## Table of density of states near the Fermi level, maximum atomic spin moment and work function for films that contain palladium

Below are the density of states near the Fermi level, maximum atomic spin moment and work function of 11 films that contain palladium, all computed with PBE using GPAW.

| crystal | crystal structure | film | DOS within 0.2 eV of the Fermi level (states/eV per atom) | max. spin moment of an atom (μB) | work function (eV) |
|---|---|---|---|---|---|
| Ni3Pd2(100) | C2/m | 11.2 Å | 1.6 | 0.9 | 4.8 |
| NiPd(110) | P4/mmm | 5.8 Å | 1.7 | 0.9 | 4.9 |
| NiPd2Pt2(100) | – | 8 Å, Ni at the surface | 1.7 | 1.0 | 5.1 |
| Pd2Pt2Ru(100) | – | 8 Å, Ru at the surface | 1.6 | 1.1 | 4.9 |
| Pd5Ru(10-10) | – | 14 Å, Ru at the surface | 1.9 | 1.6 | 4.8 |
| CoPd(111) | – | 8 Å, Pd at the surface | 0.9 | 1.8 | 5.0 |
| CoNiPd(11-20) | P3m1 | 6.6 Å | 1.2 | 2.0 | 4.5 |
| Co2PdPt(110) | Pmmm | 6.5 Å | 1.1 | 2.0 | 5.1 |
| FeCoPd(100) | I4mm | 5.6 Å | 0.8 | 2.9 | 4.6 |
| FePd(110) | P4/mmm | 15.3 Å | 0.8 | 3.1 | 4.5 |
| Fe3Pd2Pt(110) | P4/mmm | 5.8 Å | 0.9 | 3.1 | 4.7 |

Crystals with a higher density of states near the Fermi level mostly have a smaller maximum atomic spin moment. Pd5Ru(10-10) goes against this: its density of states near the Fermi level is higher than that of Ni3Pd2(100) (1.9 states/eV per atom against 1.6 states/eV per atom), yet its maximum atomic spin moment is larger (1.6 μB against 0.9 μB). Averaged over the 3 crystals that contain iron, the maximum atomic spin moment is 3.0 μB. For the others it is 1.4 μB.